# Comparing crystals that contain selenium by elastic constant C33, density and Debye temperature

For 15 crystals that contain selenium, the table gives the elastic constant C33, density and Debye temperature as calculated with PET-OMat-S. The calculations were run in UPET 0.3.1. The calculations describe the crystals as given, but they do not establish that all of them can be made. Some have so far existed only on paper.

| crystal | C33 (GPa) | density (g/cm³) | elastic Debye temperature (K) |
|---|---|---|---|
| Hg6TeSeS4 (P3m1) | 79.20 | 7.29 | 152.6 |
| PdSe (P4_2/mmc) | 160.91 | 6.81 | 161.6 |
| LaTlSe2 (R-3m) | 49.04 | 6.36 | 176.5 |
| CdPbSe2 (P6_3mc) | 60.17 | 6.27 | 110.4 |
| Zn7Te5Se2 (R3m) | 87.61 | 5.34 | 219.8 |
| Zn6TeSe5 (P3m1) | 102.97 | 5.14 | 251.5 |
| Zn6Te3Se2S (P3m1) | 95.22 | 5.14 | 240.3 |
| Zn4Se3S (P3m1) | 113.47 | 4.84 | 281.7 |
| Ge3SeS2 (P-3m1) | 86.75 | 4.76 | 320.8 |
| Zn2CdSeS2 (I-4m2) | 81.45 | 4.60 | 276.2 |
| Mg3Cd3SeS5 (P3m1) | 86.91 | 3.56 | 254.8 |
| Ca3SeS2 (P-6m2) | 116.18 | 2.97 | 372.6 |
| Na6ZnSe3S (P6_3mc) | 39.84 | 2.92 | 226.8 |
| KNaLi2Se2 (P4mm) | 23.01 | 2.82 | 251.9 |
| Li6SeS2 (I4/mmm) | 76.96 | 2.10 | 485.1 |

The Debye temperature mostly runs against the density, so that a higher density tends to come with a lower Debye temperature. Na6ZnSe3S and Zn4Se3S are one counterexample. The density of Zn4Se3S (4.84 g/cm³) is higher than that of Na6ZnSe3S (2.92 g/cm³), but the Debye temperature of Zn4Se3S (281.7 K) is higher than that of Na6ZnSe3S (226.8 K). The Debye temperature ranges from 110.4 K for CdPbSe2 to 485.1 K for Li6SeS2.